## Defect formation energy and gap between filled and empty levels across a set of point defects in crystals that contain zinc

For 17 point defects in crystals that contain zinc, we collect here the defect formation energy and gap between filled and empty levels as calculated with PBE using Quantum ESPRESSO 7.5.

```
crystal     crystal structure                                                                   defect  defect formation energy (eV)  gap between filled and empty levels (eV)
ZnS                  wurtzite      S vacancy, −1% biaxial strain in the (0001) plane, cell of 35 atoms                         1.778                                      2.08
MgZnF4                   Cmmm  H interstitial, −2% biaxial strain in the (001) plane, cell of 25 atoms                         2.978                                      1.68
ZnCdW2O8                   P2                                O vacancy (site 2 of 4), cell of 23 atoms                         4.002                                      1.46
Mg7ZnO8                  C2/m                                O vacancy (site 1 of 4), cell of 31 atoms                         6.576                                      1.36
MgZnAl4O8               F-43m                                         H interstitial, cell of 29 atoms                         3.061                                      0.87
MgZnGe2O6                  R3                        Mg-on-Ge antisite (site 2 of 2), cell of 40 atoms                         2.085                                      0.03
MgZnCdO3                   Cm                                        Cd interstitial, cell of 37 atoms                         2.652                                      0.00
MgZnGa4O8               F-43m                                      Zn-on-Ga antisite, cell of 28 atoms                         2.867                                      0.00
ZnAl4CdO8               F-43m                                             Al vacancy, cell of 27 atoms                        10.997                                      0.00
ZnSiN2                    R3m                                        Cu interstitial, cell of 29 atoms                         4.976                                      0.00
ZnCoO3                    R-3                                         O interstitial, cell of 41 atoms                         2.074                                      0.00
MgZn2O3                    Cm                               Zn vacancy (site 2 of 4), cell of 35 atoms                         5.528                                      0.00
Zn3Sn2PbP6              P-4m2                                         P interstitial, cell of 25 atoms                         1.212                                      0.00
ZnCd2HgSe4               P3m1                                             Zn vacancy, cell of 31 atoms                         2.900                                      0.00
MgZn2HgS4                P3m1                                        Cu interstitial, cell of 33 atoms                         1.555                                      0.00
MgZn2CdS4                P3m1                                             Cd vacancy, cell of 31 atoms                         3.663                                      0.00
ZnIn2O4                spinel                                        Cu interstitial, cell of 29 atoms                         2.618                                      0.00
```

Among these crystals, the Al vacancy in ZnAl4CdO8 has the highest defect formation energy at 10.997 eV, while the P interstitial in Zn3Sn2PbP6 has the lowest at 1.212 eV. No obvious connection between the defect formation energy and the gap between filled and empty levels emerges from these values.